Calculated band gaps for 18 crystals of space group R-3m that contain selenium are tabulated here. Method: LDA, program: GPAW. The crystal structures had been relaxed with PBEsol before these calculations. Unlike the other columns, the mean atomic mass needs no calculation: the formula fixes it.

| crystal | mean atomic mass (u) | band gap (eV) |
|---|---|---|
| Cd2SeS | 84.0 | 0.000 |
| Ni2SeO | 53.1 | 0.000 |
| KPt2Se3 | 111.0 | 0.798 |
| Fe2SeO | 51.7 | 0.000 |
| In2Ni3Se2 | 80.5 | 0.000 |
| HfSnSe4 | 102.2 | 0.000 |
| LiInSe2 | 69.9 | 0.700 |
| RbInSe2 | 89.6 | 0.884 |
| Pb2TeSe | 155.2 | 0.451 |
| Cs2CdSe2O6 | 57.5 | 3.658 |
| AgBiSe2 | 118.7 | 0.000 |
| Sn2SeS3 | 68.8 | 0.529 |
| ZnPbSe2 | 107.6 | 0.000 |
| CsPt2Se3 | 126.7 | 0.948 |
| Pb2SeS | 131.4 | 0.203 |
| NaInSe2 | 73.9 | 0.903 |
| RbLuSe2 | 104.6 | 1.695 |
| Cd2TeSe | 107.8 | 0.000 |

Across these entries the band gap and the mean atomic mass vary without a clear pattern between them.

With LDA, expect band gaps somewhat smaller than the measured ones.